Computed values for sheets that contain cadmium: layer spacing, electron affinity and band gap

The layer spacing, electron affinity and band gap of 9 sheets that contain cadmium are shown below. They were computed with Quantum ESPRESSO at the PBE+D3(BJ) level.

```
crystal                             form  layer spacing (Å)  electron affinity (eV)  band gap (eV)
CdI2      turned 180°, I over a deeper I              6.853                    3.94          2.307
ZnCdCl4                         2 layers              5.883                    3.93          3.903
CdBiClO2                        2 layers              6.037                    4.04          3.031
CdF2                 parallel, F over Cd              3.498                    5.22          3.409
CaCdCl4                         2 layers              5.827                    4.05          3.963
CdBr2                           2 layers              6.339                    4.14          3.059
CdCl2               parallel, Cl over Cd              5.893                    4.23          3.765
ZnCd2Cl6                        2 layers              5.887                    4.04          3.857
ZnCd3Cl8                        2 layers              5.908                    4.11          3.766
```

Most crystals with a larger layer spacing show a smaller band gap. ZnCd2Cl6 goes against this tendency when set beside CdF2. Its layer spacing is larger (5.887 Å against 3.498 Å). Its band gap is larger (3.857 eV against 3.409 eV). CdI2 has the largest layer spacing in the table (6.853 Å). The smallest belongs to CdF2 (3.498 Å).